Calculated values, PBE in VASP: density and mean nearest-neighbour distance for 16 crystals of space group Cm, one row per crystal. I took the mean atomic mass from the formula, not from the calculations.

```json
[
  {"crystal": "Al3GaB2P6", "mean atomic mass (u)": 29.84, "density (g/cm³)": 2.8, "mean nearest-neighbour distance (Å)": 2.1511},
  {"crystal": "Sc3GaO6", "mean atomic mass (u)": 30.06, "density (g/cm³)": 4.2, "mean nearest-neighbour distance (Å)": 2.0094},
  {"crystal": "Sc2AlGa3N6", "mean atomic mass (u)": 34.18, "density (g/cm³)": 5.3, "mean nearest-neighbour distance (Å)": 2.0079},
  {"crystal": "Al5GaAsP5", "mean atomic mass (u)": 36.20, "density (g/cm³)": 2.8, "mean nearest-neighbour distance (Å)": 2.3891},
  {"crystal": "Si2Ge", "mean atomic mass (u)": 42.93, "density (g/cm³)": 3.3, "mean nearest-neighbour distance (Å)": 2.3846},
  {"crystal": "Fe4NiPd3B8", "mean atomic mass (u)": 42.99, "density (g/cm³)": 8.1, "mean nearest-neighbour distance (Å)": 1.9817},
  {"crystal": "ScAlGa2In2N6", "mean atomic mass (u)": 43.76, "density (g/cm³)": 5.4, "mean nearest-neighbour distance (Å)": 2.0044},
  {"crystal": "Fe3NiP4", "mean atomic mass (u)": 43.77, "density (g/cm³)": 6.4, "mean nearest-neighbour distance (Å)": 2.2790},
  {"crystal": "CdCu2O3", "mean atomic mass (u)": 47.92, "density (g/cm³)": 6.1, "mean nearest-neighbour distance (Å)": 1.9919},
  {"crystal": "Al4W", "mean atomic mass (u)": 58.35, "density (g/cm³)": 6.0, "mean nearest-neighbour distance (Å)": 2.6265},
  {"crystal": "SrHfAs6", "mean atomic mass (u)": 89.46, "density (g/cm³)": 6.5, "mean nearest-neighbour distance (Å)": 2.6282},
  {"crystal": "Ga3In3Sb5P", "mean atomic mass (u)": 99.45, "density (g/cm³)": 5.3, "mean nearest-neighbour distance (Å)": 2.6420},
  {"crystal": "MgSn3PbTe2Se3", "mean atomic mass (u)": 107.97, "density (g/cm³)": 6.1, "mean nearest-neighbour distance (Å)": 2.8821},
  {"crystal": "InSb3Te4Se2", "mean atomic mass (u)": 114.84, "density (g/cm³)": 5.9, "mean nearest-neighbour distance (Å)": 2.8982},
  {"crystal": "AlIn3Bi2As2", "mean atomic mass (u)": 117.41, "density (g/cm³)": 6.0, "mean nearest-neighbour distance (Å)": 2.6667},
  {"crystal": "Hg6TeSe3S2", "mean atomic mass (u)": 136.01, "density (g/cm³)": 7.3, "mean nearest-neighbour distance (Å)": 2.5715}
]
```

Where the mean atomic mass is higher, the mean nearest-neighbour distance is usually larger too. The rule is not strict. I note Fe4NiPd3B8 as an exception. Against Al3GaB2P6, it has the higher mean atomic mass (42.99 u against 29.84 u), while its mean nearest-neighbour distance is smaller (1.9817 Å against 2.1511 Å).